# Fermi velocity and density of states near the Fermi level of crystals of two elements from calculation

For 10 crystals of two elements, the following table gives the Fermi velocity and density of states near the Fermi level. These values come from calculations with SCAN, carried out in GPAW 26.7.0. It should be kept in mind that the geometries come from a prior relaxation with PBEsol. Mean atomic mass is included for comparison, but it comes from the formula and not from the calculations.

```
crystal     structure  mean Fermi velocity (×10⁵ m/s)  mean atomic mass (u)  DOS within 0.2 eV of the Fermi level (states/eV per atom)
LuY         CsCl type                           2.853                 131.9                                                       1.85
LuY           WC type                           3.007                 131.9                                                       1.68
TaSn         P6_3/mmc                           3.089                 149.8                                                       1.11
VNi2             Immm                           3.710                  56.1                                                       0.78
IrMo          WC type                           6.257                 144.1                                                       0.71
TeSe           P4/mmm                          13.217                 103.3                                                       0.59
WMo3             P2/m                           7.742                 117.9                                                       0.52
SiPb            I-4m2                          12.764                 117.6                                                       0.43
Cd2Pt    antifluorite                          10.960                 140.0                                                       0.29
NiSi2        fluorite                           6.691                  38.3                                                       0.28
```

As a tendency, the crystals whose Fermi velocity is higher show a lower density of states near the Fermi level, even if a few do not fit. A counterexample is provided by TeSe, whose Fermi velocity of 13.217 ×10⁵ m/s is higher than the 6.691 ×10⁵ m/s of NiSi2, while its density of states near the Fermi level (0.59 states/eV per atom) is nevertheless higher than the 0.28 states/eV per atom of NiSi2. The density of states near the Fermi level ranges from 0.28 states/eV per atom for NiSi2 up to 1.85 states/eV per atom for LuY (CsCl type), so these two crystals mark the lowest and the highest density of states near the Fermi level in the table.